### Density of states near the Fermi level and maximum atomic spin moment of films that contain gold

Let's start with the table. It has 6 films that contain gold, and the density of states near the Fermi level and maximum atomic spin moment for each come from calculations with PBE in FLEUR. One thing to keep in mind: the structures were relaxed beforehand with a different method, PBEsol.

| crystal | crystal structure | film | DOS within 0.2 eV of the Fermi level (states/eV per atom) | max. spin moment of an atom (μB) |
|---|---|---|---|---|
| Ni3Au2(111) | – | 10 Å, Au at the surface | 1.19 | 0.72 |
| Ni2Au3(111) | – | 12 Å, Ni at the surface | 1.43 | 0.69 |
| BaMnAu2(110) | P4/mmm | 9.7 Å | 0.68 | 4.08 |
| MnAu2(001) | I4/mmm | 17.4 Å | 0.44 | 3.97 |
| TiAu(110) | Pmma | 7.3 Å | 1.01 | 0.73 |
| Fe2Au3(111) | – | 12 Å, Fe at the surface | 1.02 | 3.03 |

Now compare maximum atomic spin moment with density of states near the Fermi level: crystals with a larger maximum atomic spin moment mostly have a lower density of states near the Fermi level. If you compare BaMnAu2(110) with MnAu2(001), it goes against the trend. BaMnAu2(110) has the larger maximum atomic spin moment (4.08 μB against 3.97 μB), and still its density of states near the Fermi level (0.68 states/eV per atom) is higher than that of MnAu2(001) (0.44 states/eV per atom). Among these crystals, Ni2Au3(111) has the highest density of states near the Fermi level, 1.43 states/eV per atom, while MnAu2(001) has the lowest, 0.44 states/eV per atom.